The mean nearest-neighbour distance, minimum direct gap and maximum zone-centre phonon frequency without LO shift of 7 crystals of space group Cmc2_1 were calculated with rVV10 in the unnamed code and are listed below.

| crystal | mean nearest-neighbour distance (Å) | minimum direct gap (eV) | max. phonon at Γ, no LO shift (cm⁻¹) |
|---|---|---|---|
| ScInTe3 | 2.860 | 0.4 | 217.1 |
| GaInO3 | 1.947 | 1.2 | 667.8 |
| BaSnO2 | 2.256 | 1.4 | 537.1 |
| SrSnO2 | 2.241 | 1.0 | 519.7 |
| GaInS3 | 2.370 | 1.4 | 360.3 |
| GaInSeS2 | 2.398 | 1.1 | 353.1 |
| In2S3 | 2.525 | 0.9 | 330.5 |

Range of the maximum zone-centre phonon frequency without LO shift: from 217.1 cm⁻¹ for ScInTe3 to 667.8 cm⁻¹ for GaInO3. Crystals with a higher maximum zone-centre phonon frequency without LO shift mostly have a smaller mean nearest-neighbour distance.

Counterexample: BaSnO2 and SrSnO2. Maximum zone-centre phonon frequency without LO shift: 537.1 cm⁻¹ and 519.7 cm⁻¹. Mean nearest-neighbour distance: 2.256 Å and 2.241 Å. So BaSnO2 has the higher maximum zone-centre phonon frequency without LO shift and yet the larger mean nearest-neighbour distance. Of the crystals, 3 contain oxygen. Their mean maximum zone-centre phonon frequency without LO shift is 574.9 cm⁻¹, against 315.2 cm⁻¹ for the others.